For 7 crystals of space group Cmc2_1, the table gives the mean nearest-neighbour distance, effective electron mass, effective hole mass and minimum direct gap as calculated with r2SCAN in GPAW.

```
crystal  mean nearest-neighbour distance (Å)  electron mass (mₑ)  hole mass (mₑ)  minimum direct gap (eV)
Si2N2O                                  1.67                 0.5            2.47                    5.681
Cs2Se3                                  2.87                 0.5            2.41                    1.123
Na2S3                                   2.42                 0.5            1.71                    1.588
Ge2N2O                                  1.79                 0.3            1.43                    3.536
Li2S3                                   2.26                 0.6            1.34                    2.302
Ag2GeS3                                 2.31                 0.2            0.96                    1.094
Li2GeS3                                 2.27                 0.8            0.72                    2.993
```

Of all entries, Cs2Se3 has the largest mean nearest-neighbour distance and Si2N2O the smallest mean nearest-neighbour distance, with 2.87 Å and 1.67 Å. As a tendency, a smaller minimum direct gap is found together with a larger mean nearest-neighbour distance. One exception is Cs2Se3, whose mean nearest-neighbour distance (2.87 Å) is larger than that of Ag2GeS3 (2.31 Å) while its minimum direct gap (1.123 eV) is larger than that of Ag2GeS3 (1.094 eV). A pair with similar mean nearest-neighbour distance but clearly different minimum direct gap is Ag2GeS3 (2.31 Å, 1.094 eV) and Li2GeS3 (2.27 Å, 2.993 eV).